Results for crystals that contain germanium: mean nearest-neighbour distance, bulk modulus, minimum optical phonon frequency and shear modulus

Here we report calculated mean nearest-neighbour distance, bulk modulus, minimum optical phonon frequency and shear modulus for 9 crystals that contain germanium. All values come from PET-MAD-S 1.6 calculations run in UPET.

```json
[
  {"crystal": "GeSn3Pb2 (Imm2)", "mean nearest-neighbour distance (Å)": 2.81, "bulk modulus (GPa)": 40.1, "min. optical phonon at Γ (cm⁻¹)": 24.2, "shear modulus (GPa)": 17},
  {"crystal": "Y3GeF5 (P-62m)", "mean nearest-neighbour distance (Å)": 2.32, "bulk modulus (GPa)": 65.1, "min. optical phonon at Γ (cm⁻¹)": 83.8, "shear modulus (GPa)": 23},
  {"crystal": "Si9Ge5 (Cm)", "mean nearest-neighbour distance (Å)": 2.37, "bulk modulus (GPa)": 81.2, "min. optical phonon at Γ (cm⁻¹)": 84.2, "shear modulus (GPa)": 50},
  {"crystal": "CsNaGeH6 (F-43m)", "mean nearest-neighbour distance (Å)": 1.93, "bulk modulus (GPa)": 20.2, "min. optical phonon at Γ (cm⁻¹)": 111.4, "shear modulus (GPa)": 4},
  {"crystal": "Si10GeSn5 (P2)", "mean nearest-neighbour distance (Å)": 2.46, "bulk modulus (GPa)": 67.3, "min. optical phonon at Γ (cm⁻¹)": 60.0, "shear modulus (GPa)": 38},
  {"crystal": "TaSi4Ge4C (R3m)", "mean nearest-neighbour distance (Å)": 2.25, "bulk modulus (GPa)": 84.0, "min. optical phonon at Γ (cm⁻¹)": 42.4, "shear modulus (GPa)": 34},
  {"crystal": "Sr6GeSN2 (P4/mmm)", "mean nearest-neighbour distance (Å)": 2.74, "bulk modulus (GPa)": 49.3, "min. optical phonon at Γ (cm⁻¹)": -67.2, "shear modulus (GPa)": 28},
  {"crystal": "Na2CdGe (F-43m)", "mean nearest-neighbour distance (Å)": 3.02, "bulk modulus (GPa)": 32.6, "min. optical phonon at Γ (cm⁻¹)": 108.7, "shear modulus (GPa)": 18},
  {"crystal": "Zr2SiGe (Pmn2_1)", "mean nearest-neighbour distance (Å)": 2.63, "bulk modulus (GPa)": 121.9, "min. optical phonon at Γ (cm⁻¹)": 117.0, "shear modulus (GPa)": 77}
]
```

Of all the entries, Zr2SiGe reaches the highest minimum optical phonon frequency (117.0 cm⁻¹), while Sr6GeSN2 has the lowest minimum optical phonon frequency (-67.2 cm⁻¹). The mean nearest-neighbour distance and the minimum optical phonon frequency vary largely independently of each other across the table. Where the table shows a negative phonon frequency, that frequency is in fact imaginary, and the structure is not stable in the form computed here.